## Films with (100) faces: maximum atomic spin moment, density of states near the Fermi level and mean nearest-neighbour distance

For 15 films with (100) faces we have calculated the maximum atomic spin moment, density of states near the Fermi level and mean nearest-neighbour distance with PBE, using the unnamed code, and the results are collected in the following table.

| crystal | crystal structure | film | max. spin moment of an atom (μB) | DOS within 0.2 eV of the Fermi level (states/eV per atom) | mean nearest-neighbour distance (Å) |
|---|---|---|---|---|---|
| NbMnGe4(100) | C2/m | 4.2 Å | 2.92 | 0.75 | 2.647 |
| Mn2AlSb(100) | P2_1 | 4.9 Å | 3.28 | 0.79 | 2.605 |
| FeNi(100) | C2/m | 8.3 Å | 2.80 | 1.03 | 2.470 |
| FeNi3(100) | I4/mmm | 5.3 Å | 3.04 | 1.25 | 2.463 |
| FeCo5Ru(100) | – | 8 Å, Ru at the surface | 2.64 | 1.31 | 2.436 |
| MnFeGe4(100) | – | 9 Å, Ge at the surface | 2.64 | 0.72 | 2.429 |
| MnFe2Co3(100) | – | 8 Å, Mn at the surface | 3.77 | 0.86 | 2.408 |
| Co2Cu(100) | I4/mmm | 3.8 Å | 1.91 | 1.18 | 2.350 |
| FeMoAs2(100) | Pmn2_1 | 5.0 Å | 1.27 | 0.58 | 2.313 |
| YTiO3(100) | Pnma | 11.4 Å | 0.58 | 0.27 | 2.034 |
| TiFeB2(100) | Pmn2_1 | 9.1 Å | 1.10 | 0.58 | 1.974 |
| Fe3C(100) | Pnma | 12.5 Å | 2.56 | 0.83 | 1.966 |
| FeNiB2(100) | I-4m2 | 7.4 Å | 1.69 | 0.57 | 1.927 |
| VO2(100) | P4_2/mnm | 9.2 Å | 1.07 | 0.40 | 1.838 |
| TiVO4(100) | Pmn2_1 | 8.7 Å | 0.85 | 0.25 | 1.792 |

The density of states near the Fermi level spans a range from 0.25 states/eV per atom for TiVO4(100) up to 1.31 states/eV per atom for FeCo5Ru(100). On the whole, the maximum atomic spin moment is larger where the density of states near the Fermi level is higher. This is a tendency, not a strict law. Compare Co2Cu(100) with NbMnGe4(100). The density of states near the Fermi level is 1.18 states/eV per atom for Co2Cu(100) and 0.75 states/eV per atom for NbMnGe4(100), so that of Co2Cu(100) is higher. Even so, the maximum atomic spin moment of Co2Cu(100), 1.91 μB, is smaller than that of NbMnGe4(100), 2.92 μB. The comparison of FeCo5Ru(100) with Mn2AlSb(100) likewise runs against the trend. The density of states near the Fermi level of FeCo5Ru(100) is higher (1.31 states/eV per atom versus 0.79 states/eV per atom), but its maximum atomic spin moment of 2.64 μB is smaller than the 3.28 μB of Mn2AlSb(100). Among the 3 crystals that contain oxygen, the mean density of states near the Fermi level is 0.31 states/eV per atom. The remaining crystals have a mean of 0.87 states/eV per atom.